# Shortest interatomic distance and band gap across crystals of three elements

For 11 crystals of three elements, we calculated the shortest interatomic distance and band gap. The calculations used PBEsol and were carried out in the unnamed plane-wave code.

| crystal | structure | shortest distance (Å) | band gap (eV) |
|---|---|---|---|
| AlHO2 | Cmc2_1 | 1.02 | 5.4 |
| MgB2C2 | Pnnm | 1.57 | 1.2 |
| LiNbO3 | R3c | 1.88 | 3.5 |
| YWN3 | R3c | 1.89 | 1.5 |
| LiOsO3 | R3c | 1.93 | 0.0 |
| Zn2SnO4 | spinel | 1.98 | 0.4 |
| Ti2AlN | P6_3/mmc | 2.06 | 0.0 |
| Ti3SiC2 | P6_3/mmc | 2.07 | 0.0 |
| Nb4AlC3 | P6_3/mmc | 2.15 | 0.0 |
| GaCuSe2 | chalcopyrite | 2.38 | 0.1 |
| Sr3SnO | Pm-3m | 2.55 | 0.0 |

Crystals with a larger shortest interatomic distance tend to have a smaller band gap. The tendency does not hold for GaCuSe2 and LiOsO3. Of the two, GaCuSe2 has the larger shortest interatomic distance, at 2.38 Å compared with 1.93 Å. But its band gap of 0.1 eV is larger than the 0.0 eV of LiOsO3.